## Point defects in crystals that contain lanthanum: calculated outward shift of the neighbours and maximum shift of a host atom

For each of 7 point defects in crystals that contain lanthanum, the outward shift of the neighbours and maximum shift of a host atom were calculated using PET-OMat-S as implemented in UPET, and the results are collected in the following table.

```json
[
  {"crystal": "La4BiSb", "crystal structure": "I4mm", "defect": "Bi vacancy, cell of 29 atoms", "mean outward shift of neighbours (Å)": 0.01, "max. shift of a host atom (Å)": 0.09},
  {"crystal": "LaCo2B2", "crystal structure": "I4/mmm", "defect": "B vacancy, cell of 24 atoms", "mean outward shift of neighbours (Å)": 0.03, "max. shift of a host atom (Å)": 0.04},
  {"crystal": "LaAlO3", "crystal structure": "R-3c", "defect": "La vacancy, cell of 39 atoms", "mean outward shift of neighbours (Å)": 0.09, "max. shift of a host atom (Å)": 0.19},
  {"crystal": "LaSb2As3", "crystal structure": "P-6m2", "defect": "Sb vacancy, cell of 23 atoms", "mean outward shift of neighbours (Å)": 0.11, "max. shift of a host atom (Å)": 0.25},
  {"crystal": "La2HfWO8", "crystal structure": "Pc", "defect": "La vacancy (site 1 of 2), cell of 23 atoms", "mean outward shift of neighbours (Å)": 0.22, "max. shift of a host atom (Å)": 0.37},
  {"crystal": "LaYNb2O8", "crystal structure": "C2", "defect": "La-on-Nb antisite (site 2 of 2), cell of 24 atoms", "mean outward shift of neighbours (Å)": 0.40, "max. shift of a host atom (Å)": 0.49},
  {"crystal": "KLaO2", "crystal structure": "R-3m", "defect": "La vacancy, cell of 27 atoms", "mean outward shift of neighbours (Å)": 0.42, "max. shift of a host atom (Å)": 0.42}
]
```

There is a broad tendency for the outward shift of the neighbours to increase with the maximum shift of a host atom: entries with a larger maximum shift of a host atom mostly show a larger outward shift of the neighbours. The Bi vacancy in La4BiSb and the B vacancy in LaCo2B2 provide a counterexample. The maximum shift of a host atom of the Bi vacancy in La4BiSb is larger (0.09 Å against 0.04 Å), but the outward shift of the neighbours of the Bi vacancy in La4BiSb is smaller (0.01 Å against 0.03 Å). Across the table, the outward shift of the neighbours is largest for the La vacancy in KLaO2 (0.42 Å) and smallest for the Bi vacancy in La4BiSb (0.01 Å).